Here we look at 12 antimony-doped crystals that contain germanium. Their change in volume per atom and distance to the site's neighbours, as listed below, are results of calculations with PET-MAD-S 1.6, performed in UPET 0.3.1.

```
crystal    crystal structure                      defect  change in volume (%)  mean distance to neighbours (Å)
Si3Ge3N8                R-3m  Sb-doped, cell of 28 atoms                  4.29                            1.964
GeO2                P4_2/mnm  Sb-doped, cell of 24 atoms                  3.40                            1.971
Si3Ge5Sn2               Imm2  Sb-doped, cell of 30 atoms                  2.44                            2.658
W2Si3Ge                 P2/m  Sb-doped, cell of 24 atoms                  2.44                            2.732
SiGe2                   P3m1  Sb-doped, cell of 24 atoms                  2.40                            2.601
Si3Ge5                   R3m  Sb-doped, cell of 32 atoms                  2.26                            2.617
SiGe6                   C2/m  Sb-doped, cell of 28 atoms                  2.25                            2.626
Si3Ge11                   Cm  Sb-doped, cell of 28 atoms                  2.21                            2.634
Ge                  P6_3/mmc  Sb-doped, cell of 32 atoms                  2.17                            2.634
Si3Ge                    R3m  Sb-doped, cell of 28 atoms                  1.66                            2.568
Si6GeSn                P-42m  Sb-doped, cell of 32 atoms                  1.42                            2.600
SiGeSn2O8               Imm2  Sb-doped, cell of 48 atoms                 -0.24                            1.980
```

The distance to the site's neighbours ranges from 1.964 Å for Sb-doped Si3Ge3N8 to 2.732 Å for Sb-doped W2Si3Ge. If we compare distance to the site's neighbours and change in volume per atom, no consistent pattern emerges in this set. Compare Sb-doped Si3Ge3N8 with Sb-doped SiGeSn2O8. With a distance to the site's neighbours of 1.964 Å and 1.980 Å respectively, they are very close in this respect, whereas the change in volume per atom is 4.29 % for Sb-doped Si3Ge3N8 and -0.24 % for Sb-doped SiGeSn2O8.